For 6 crystals of space group Ibam that contain platinum, the table gives volume per atom and maximum atomic spin moment as calculated with PBE in VASP.

| crystal | volume per atom (Å³) | max. spin moment of an atom (μB) |
|---|---|---|
| NiPt2Sb2 | 18.15 | 0.0 |
| Ti3Ni2Pt3 | 14.53 | 0.0 |
| TiFe2Pt3Rh2 | 14.43 | 2.9 |
| Co2PtAs2 | 14.63 | 0.0 |
| Mn3Pt3Ir2 | 14.32 | 3.2 |
| Cr4PtPC2 | 10.50 | 1.1 |

At the top of the range, NiPt2Sb2 reaches a volume per atom of 18.15 Å³. At the bottom stands Cr4PtPC2 with 10.50 Å³. Crystals with a larger volume per atom mostly have a smaller maximum atomic spin moment, though not without exceptions. TiFe2Pt3Rh2 runs against this: its volume per atom is larger than that of Cr4PtPC2 (14.43 Å³ against 10.50 Å³), yet its maximum atomic spin moment, 2.9 μB, is larger than the 1.1 μB of Cr4PtPC2. TiFe2Pt3Rh2 and Co2PtAs2 have nearly the same volume per atom, 14.43 Å³ and 14.63 Å³, yet clearly different values of maximum atomic spin moment: 2.9 μB and 0.0 μB.